**Computed surface energy, minimum direct gap and ionisation energy for films that contain silicon**

Below are 7 films that contain silicon with their surface energy, minimum direct gap and ionisation energy. The values come from calculations with PBEsol, run in SIESTA.

| crystal | crystal structure | film | surface energy (J/m²) | minimum direct gap (eV) | ionisation energy (eV) |
|---|---|---|---|---|---|
| Ba2Si(111) | antifluorite | 9.3 Å | 0.5 | 0.94 | 1.010 |
| LaNbSi2O8(100) | I-4m2 | 10.3 Å | 0.5 | 2.50 | 6.883 |
| TiSiO4(100) | Cmmm | 12.6 Å | 0.9 | 1.18 | 7.618 |
| Si9C(11-20) | R3m | 3.7 Å | 1.0 | 0.71 | 5.067 |
| SiO2(100) | rutile | 8.5 Å | 1.6 | 4.49 | 8.628 |
| Mg2SiO4(010) | Pbam | 13.2 Å | 2.1 | 3.75 | 5.746 |
| SiSnC2(11-20) | R3m | 10.0 Å | 2.1 | 0.62 | 4.907 |

Knowing the surface energy of a crystal here says little about its ionisation energy.